### Crystals of three elements: density and mean nearest-neighbour distance

Here we have 13 crystals of three elements. For each one, the density and mean nearest-neighbour distance were calculated with r2SCAN in GPAW.

| crystal | structure | density (g/cm³) | mean nearest-neighbour distance (Å) |
|---|---|---|---|
| ZnCuSe2 | R3m | 5.6 | 2.398 |
| NaAuCl2 | P4/mmm | 5.6 | 2.771 |
| Y2Mg3Ag5 | Amm2 | 5.9 | 2.753 |
| V4GaTe8 | F-43m | 6.2 | 2.658 |
| Ba2PbO4 | Pbam | 7.2 | 2.335 |
| NiRuSi2 | P2_1 | 7.4 | 2.368 |
| LuYO3 | P3m1 | 7.9 | 2.241 |
| YPtP | half-Heusler | 8.4 | 2.719 |
| HfTiN2 | P-6m2 | 9.9 | 2.187 |
| TaCo6Mo | P-6m2 | 11.4 | 2.465 |
| LaPt3B | P6/mmm | 13.9 | 2.427 |
| CoCuW2 | P4/mmm | 15.2 | 2.630 |
| HfTaIr6 | Fm-3m | 20.8 | 2.774 |

Does the density follow the mean nearest-neighbour distance? In this table, not in any clear way. HfTaIr6 has the largest mean nearest-neighbour distance here, 2.774 Å. HfTiN2 has the smallest, 2.187 Å. Take Y2Mg3Ag5 and HfTaIr6. The mean nearest-neighbour distance barely differs, 2.753 Å versus 2.774 Å. The density does differ, 5.9 g/cm³ versus 20.8 g/cm³.